For this exercise I calculated the minimum direct gaps of 17 crystals that contain indium with PBE0@PBE, running GPAW, and collected the results in the table below. I took crystal structures that had already been relaxed with LDA. Only the mean atomic mass is not a calculated result here. The formula determines it.

```
crystal     structure  mean atomic mass (u)  minimum direct gap (eV)
YInAg2Se4         I-4                    92                      2.7
InP          wurtzite                    73                      2.3
Ga2InN3          P3m1                    49                      2.3
Ga2InAs3         Imm2                    80                      1.6
Al3InN4         Pm-3m                    31                      5.4
Al2GaInP4          Pm                    45                      2.9
GaIn2P3            Cm                    65                      2.3
YInAg2S4          I-4                    68                      3.3
Al2GaInO6       P-3m1                    33                      5.4
Ga7InN8          P3m1                    45                      2.8
AlGaIn2Sb4       Pmm2                   102                      1.5
Al2InAs3        I-4m2                    66                      2.6
In2Cd3GeO8         Cm                    55                      2.7
ZnIn2O4        spinel                    51                      3.8
In2O3            R-3c                    56                      3.5
Al2InAs3         P3m1                    66                      2.4
Al2InSb3         P3m1                    89                      2.2
```

In most cases, the crystals whose minimum direct gap is larger are those whose mean atomic mass is lower. Not every pair fits. The mean atomic mass of YInAg2S4 is higher than that of Ga2InN3 (68 u against 49 u), although the minimum direct gap of YInAg2S4 is larger (3.3 eV against 2.3 eV). A mean minimum direct gap of 3.9 eV holds for the 4 crystals that contain oxygen, and one of 2.6 eV for all others.

Whether all of these crystals can be made is not something these calculations show. Some of them exist only on paper.